Using GPAW at the PBEsol level, we calculated the ionisation energy and band gap of 9 films with (110) faces that contain carbon. The results are tabulated below.

```
crystal       crystal structure                    film  ionisation energy (eV)  band gap (eV)
TiC(110)            zinc blende                  10.0 Å                    3.65           0.25
BC2N(110)                P222_1                  12.8 Å                    5.55           0.29
BPC2(110)                     –  11 Å, B at the surface                    5.06           0.37
Si3GeC2(110)             C222_1                  13.6 Å                    4.77           0.52
HfC(110)            zinc blende                   3.5 Å                    3.84           0.62
SnC(110)            zinc blende        10.7 Å, H-capped                    4.47           1.66
C(110)                  diamond        13.8 Å, H-capped                    2.98           2.02
CdCN2(110)                I-42d                  13.8 Å                    5.99           2.13
NaC(110)               I4_1/acd                   4.7 Å                    4.65           3.82
```

CdCN2(110) tops the table for ionisation energy with 5.99 eV, while C(110) comes last with 2.98 eV. There is no obvious connection between the band gap and the ionisation energy of these crystals.